For 10 films that contain silicon we calculated the band gap and ionisation energy with HSE06@PBE, using GPAW 26.7.0, and the results are collected in the table below. The crystal structures had been relaxed beforehand with PBEsol.

| crystal | crystal structure | film | band gap (eV) | ionisation energy (eV) |
|---|---|---|---|---|
| NaSi2N3(110) | Cmc2_1 | 14.3 Å | 4.33 | 5.34 |
| Si3Ge(11-20) | P3m1 | 7.7 Å, H-capped | 2.29 | 5.21 |
| SiGe(0001) | P6_3/mmc | 12.8 Å, H-capped | 1.54 | 4.86 |
| SiSn(110) | zinc blende | 6.4 Å, H-capped | 2.04 | 5.00 |
| ZrSiO4(110) | I4_1/amd | 7.0 Å | 6.22 | 9.06 |
| Si5Sn(010) | Imm2 | 5.9 Å, H-capped | 1.80 | 4.68 |
| BaTlSiH(11-20) | P3m1 | 11.3 Å | 0.80 | 3.96 |
| Li4SiGeO6(010) | Cm | 4.7 Å | 5.76 | 7.23 |
| SiO2(0001) | P3_121 | 10.9 Å | 5.66 | 9.72 |
| Si5Ge(010) | Imm2 | 5.8 Å, H-capped | 2.13 | 5.08 |

There is a general tendency for the band gap to be larger where the ionisation energy is higher. SiGe(0001) and Si5Sn(010) run against this tendency. Although the ionisation energy of SiGe(0001) is higher, 4.86 eV as against 4.68 eV, its band gap (1.54 eV) is smaller than that of Si5Sn(010) (1.80 eV). Taken as a group, the 3 crystals that contain oxygen average 5.88 eV in band gap, against 2.13 eV for all other entries.